For 13 crystals of two elements I calculated the Drude plasma energy and maximum atomic spin moment with PBE, using VASP 6.6.1, and collected the results below.

```
crystal	Drude plasma energy (eV)	max. spin moment of an atom (μB)
MnAu4 (I4/m)	6.48	3.984
FePd (R-3m)	6.28	2.932
Co3Pd (P-6m2)	5.82	1.798
Co3Cu (P-6m2)	5.74	1.602
Fe3Pd (P-6m2)	5.43	2.730
FeCo3 (P-6m2)	5.42	2.436
MnNi3 (Cu3Au type)	5.15	3.259
Co3Tc (Imm2)	5.05	1.013
AlCo3 (P-6m2)	4.91	1.652
VPt3 (Cu3Au type)	4.45	1.457
TiCu (Pmma)	4.40	0.276
VPd3 (Cu3Au type)	4.15	1.402
TiAu (Pmma)	3.90	0.703
```

The highest Drude plasma energy belongs to MnAu4 (6.48 eV), the lowest to TiAu (3.90 eV). As a rule, though with exceptions, the maximum atomic spin moment is larger where the Drude plasma energy is higher.

Compare Co3Pd and MnNi3: Co3Pd has a Drude plasma energy of 5.82 eV and MnNi3 one of 5.15 eV, so Co3Pd has the higher Drude plasma energy. Its maximum atomic spin moment is smaller, though: 1.798 μB for Co3Pd, 3.259 μB for MnNi3. The same thing happens with Co3Cu and FeCo3. With 5.74 eV, Co3Cu has the higher Drude plasma energy (against 5.42 eV for FeCo3), but its maximum atomic spin moment is smaller: 1.602 μB against 2.436 μB.